## Calculated volume per atom, band gap on the k-point mesh, formation energy and net spin moment per atom of crystals that contain chromium

This section turns to 15 crystals that contain chromium, whose volume per atom, band gap on the k-point mesh, formation energy and net spin moment per atom were computed with PBE+U as implemented in VASP 6.6.1 and are listed in the table that follows. A gap below 0.1 eV counts as zero.

| crystal | volume per atom (Å³) | gap on the k-point mesh (eV) | formation energy (eV/atom) | net moment per atom (μB) |
|---|---|---|---|---|
| CsSc2CrF10 (Pmma) | 15.0 | 3.46 | −3.783 | 0.000 |
| CrAlNiO4 (Imma) | 10.2 | 3.37 | −2.421 | 0.000 |
| LaCr4Cu3O12 (Immm) | 10.3 | 0.44 | −2.036 | 0.000 |
| CrNi2BiO6 (Ama2) | 13.2 | 1.03 | −1.505 | 0.000 |
| CaLaCrO4 (Cmcm) | 13.1 | 2.97 | −3.183 | 0.000 |
| NaCrAgO3 (Fddd) | 11.6 | 0.19 | −1.539 | 0.000 |
| BaCr2Si2O8 (P-3m1) | 16.3 | 2.08 | −2.763 | 0.000 |
| Cr8Cd3NiO16 (Cm) | 11.7 | 2.70 | −2.109 | 0.071 |
| Ca4Cr3MoO12 (P1) | 11.5 | 0.71 | −2.700 | 0.100 |
| K8CrO6 (P6_3cm) | 21.3 | 1.64 | −1.593 | 0.133 |
| BaCrB2O6 (R-3) | 12.4 | 0.00 | −2.751 | 0.200 |
| Cs2CrAg2O4 (C2/m) | 19.8 | 0.00 | −1.122 | 0.232 |
| Na3Li2CrO4 (Pmn2_1) | 12.2 | 1.34 | −1.831 | 0.300 |
| LiCrPbF6 (P-31c) | 14.4 | 3.73 | −3.005 | 0.333 |
| LiMn3CrO8 (R3m) | 11.0 | 1.43 | −2.030 | 0.923 |

Although the formation energy of LaCr4Cu3O12 (−2.036 eV/atom) is almost identical to that of LiMn3CrO8 (−2.030 eV/atom), the two differ markedly in net spin moment per atom, with 0.000 μB against 0.923 μB. In this table, the formation energy and the net spin moment per atom do not appear to be related in any clear way. The 3 crystals that contain lithium have a mean net spin moment per atom of 0.519 μB, while the remaining ones have a mean of 0.061 μB.

Calculations like these leave open whether all of the crystals can be produced, and a number of them have so far existed only on paper.